This table holds density of states near the Fermi level and maximum atomic spin moment for 6 crystals of space group I4/mmm. The calculations used HSE06 as implemented in the unnamed plane-wave code.

```json
[
  {"crystal": "Al2Ni5Pt", "DOS within 0.2 eV of the Fermi level (states/eV per atom)": 0.176, "max. spin moment of an atom (μB)": 0.6},
  {"crystal": "MnCo5Pt2", "DOS within 0.2 eV of the Fermi level (states/eV per atom)": 0.235, "max. spin moment of an atom (μB)": 4.1},
  {"crystal": "MnCo5Ni2", "DOS within 0.2 eV of the Fermi level (states/eV per atom)": 0.263, "max. spin moment of an atom (μB)": 3.8},
  {"crystal": "Al2CoNi5", "DOS within 0.2 eV of the Fermi level (states/eV per atom)": 0.280, "max. spin moment of an atom (μB)": 2.0},
  {"crystal": "Sc2Zn4FeGe2", "DOS within 0.2 eV of the Fermi level (states/eV per atom)": 0.315, "max. spin moment of an atom (μB)": 2.9},
  {"crystal": "Fe2NiPt5", "DOS within 0.2 eV of the Fermi level (states/eV per atom)": 0.336, "max. spin moment of an atom (μB)": 3.8}
]
```

Knowing the density of states near the Fermi level of a crystal here does not tell much about its maximum atomic spin moment. Of all crystals here, Fe2NiPt5 has the highest density of states near the Fermi level (0.336 states/eV per atom) and Al2Ni5Pt the lowest density of states near the Fermi level (0.176 states/eV per atom).